## Formation energy, minimum direct gap and density of crystals that contain arsenic

The numbers in this table are calculated, not measured: formation energy, minimum direct gap and density for 18 crystals that contain arsenic, from r2SCAN runs in VASP 6.6.1.

```json
[
  {"crystal": "In4SbAsP2 (P-4m2)", "formation energy (eV/atom)": -0.31, "minimum direct gap (eV)": 0.21, "density (g/cm³)": 5.2},
  {"crystal": "Ga2SbAs (Pmn2_1)", "formation energy (eV/atom)": -0.32, "minimum direct gap (eV)": 0.32, "density (g/cm³)": 5.4},
  {"crystal": "Ga2CuAsS2 (I-4m2)", "formation energy (eV/atom)": -0.59, "minimum direct gap (eV)": 0.40, "density (g/cm³)": 4.7},
  {"crystal": "In5As2P3 (R3m)", "formation energy (eV/atom)": -0.37, "minimum direct gap (eV)": 0.50, "density (g/cm³)": 5.1},
  {"crystal": "In3AsP2 (Pmm2)", "formation energy (eV/atom)": -0.37, "minimum direct gap (eV)": 0.66, "density (g/cm³)": 5.0},
  {"crystal": "HfGeSn2As4 (Cm)", "formation energy (eV/atom)": -0.06, "minimum direct gap (eV)": 0.86, "density (g/cm³)": 5.6},
  {"crystal": "GaBAsN (Pmn2_1)", "formation energy (eV/atom)": -0.34, "minimum direct gap (eV)": 0.91, "density (g/cm³)": 5.6},
  {"crystal": "GaBAs2 (P-4m2)", "formation energy (eV/atom)": -0.09, "minimum direct gap (eV)": 0.96, "density (g/cm³)": 5.3},
  {"crystal": "Tl3AsSe2S (Cm)", "formation energy (eV/atom)": -0.39, "minimum direct gap (eV)": 0.97, "density (g/cm³)": 7.1},
  {"crystal": "Ga3InAs2P2 (Cm)", "formation energy (eV/atom)": -0.45, "minimum direct gap (eV)": 1.15, "density (g/cm³)": 4.9},
  {"crystal": "Ga3AsP2 (Cm)", "formation energy (eV/atom)": -0.48, "minimum direct gap (eV)": 1.45, "density (g/cm³)": 4.5},
  {"crystal": "B5As2P3 (Imm2)", "formation energy (eV/atom)": -0.33, "minimum direct gap (eV)": 1.47, "density (g/cm³)": 4.0},
  {"crystal": "Au3AsSe3 (R3c)", "formation energy (eV/atom)": -0.09, "minimum direct gap (eV)": 1.54, "density (g/cm³)": 8.8},
  {"crystal": "Mg3AsP (Pmm2)", "formation energy (eV/atom)": -0.73, "minimum direct gap (eV)": 1.74, "density (g/cm³)": 2.6},
  {"crystal": "Al3InAs4 (P-43m)", "formation energy (eV/atom)": -0.56, "minimum direct gap (eV)": 1.89, "density (g/cm³)": 4.3},
  {"crystal": "CsCa4AsO3 (P-6m2)", "formation energy (eV/atom)": -2.11, "minimum direct gap (eV)": 2.22, "density (g/cm³)": 3.0},
  {"crystal": "MgSiAs2O8 (Amm2)", "formation energy (eV/atom)": -1.84, "minimum direct gap (eV)": 2.99, "density (g/cm³)": 4.1},
  {"crystal": "Ga3AsP2O12 (C2)", "formation energy (eV/atom)": -2.12, "minimum direct gap (eV)": 4.62, "density (g/cm³)": 3.8}
]
```

In most cases the crystal with the higher density also has the higher formation energy. Not every pair follows it. For Tl3AsSe2S the density is 7.1 g/cm³ and for In4SbAsP2 it is 5.2 g/cm³, but the formation energy of Tl3AsSe2S (−0.39 eV/atom) is lower than that of In4SbAsP2 (−0.31 eV/atom). Ga3InAs2P2 also goes against the trend when compared with B5As2P3. It has the higher density, 4.9 g/cm³ to 4.0 g/cm³, and still its formation energy of −0.45 eV/atom is lower than the −0.33 eV/atom found for B5As2P3. Mean formation energy: −2.02 eV/atom for the 3 crystals that contain oxygen, −0.37 eV/atom for all others.